The table below lists 9 films with (100) faces with their density of states near the Fermi level and work function. All values were calculated with HISS in the unnamed plane-wave code. Structure relaxation was done beforehand, using r2SCAN.

```
crystal        crystal structure    film  DOS within 0.2 eV of the Fermi level (states/eV per atom)  work function (eV)
V8N(100)                P4_2/mnm   4.3 Å                                                       0.76               4.564
Nb2Ni(100)                I4/mcm  12.3 Å                                                       0.75               3.545
Nb5W2(100)                I4/mmm   8.0 Å                                                       0.66               3.695
CaNiGe(100)               P4/nmm  10.3 Å                                                       0.50               3.273
V8Au(100)                 I4/mmm   4.4 Å                                                       0.39               3.639
LaTiO3(100)                 Pnma   8.4 Å                                                       0.34               2.968
ScPd7As2(100)             I4/mmm   4.0 Å                                                       0.31               4.447
AlAg8(100)                I4/mmm   8.5 Å                                                       0.27               4.152
NbAl5Ni2(100)             I4/mmm   7.9 Å                                                       0.26               4.420
```

In this table there is no clear relation between work function and density of states near the Fermi level. Nb5W2(100) and V8Au(100) almost match in work function, at 3.695 eV and 3.639 eV, but differ clearly in density of states near the Fermi level, at 0.66 states/eV per atom and 0.39 states/eV per atom.